# Calculated defect formation energy and density of states near the Fermi level of copper vacancies in crystals that contain copper

Listed: defect formation energy and density of states near the Fermi level of 7 copper vacancies in crystals that contain copper, computed with r2SCAN in VASP.

```
crystal,crystal structure,defect,defect formation energy (eV),DOS within 0.4 eV of the Fermi level (states/eV per atom)
CuPd2Sn,P4/mmm,"Cu vacancy, cell of 31 atoms",0.315,0.4
AlGaCu,half-Heusler,"Cu vacancy, cell of 23 atoms",1.267,0.3
AlCoCu,P3m1,"Cu vacancy, cell of 26 atoms",1.319,0.5
Al6Cu5Ir,Pmmm,"Cu vacancy (next to 8 Al, 5 Cu and 1 Ir), cell of 23 atoms",0.203,0.2
LuCu5,F-43m,"Cu vacancy (16-fold site), cell of 23 atoms",1.188,0.4
AlCu3,Pmmm,"Cu vacancy (next to 4 Al and 8 Cu), cell of 31 atoms",0.769,0.3
NiCu9Pt2,Cmmm,"Cu vacancy (site 3 of 4), cell of 23 atoms",1.411,0.6
```

A higher density of states near the Fermi level mostly goes with a higher defect formation energy here. The trend is not followed by the Cu vacancy in CuPd2Sn and the Cu vacancy in AlGaCu. The density of states near the Fermi level of the Cu vacancy in CuPd2Sn is higher (0.4 states/eV per atom, against 0.3 states/eV per atom for the Cu vacancy in AlGaCu), while the defect formation energy of the Cu vacancy in CuPd2Sn, at 0.315 eV, is lower than the 1.267 eV of the Cu vacancy in AlGaCu. Of all entries, the Cu vacancy in NiCu9Pt2 has the highest defect formation energy (1.411 eV) and the Cu vacancy in Al6Cu5Ir the lowest (0.203 eV). Defect energies are for neutral defects, with atoms exchanged with the pure elements.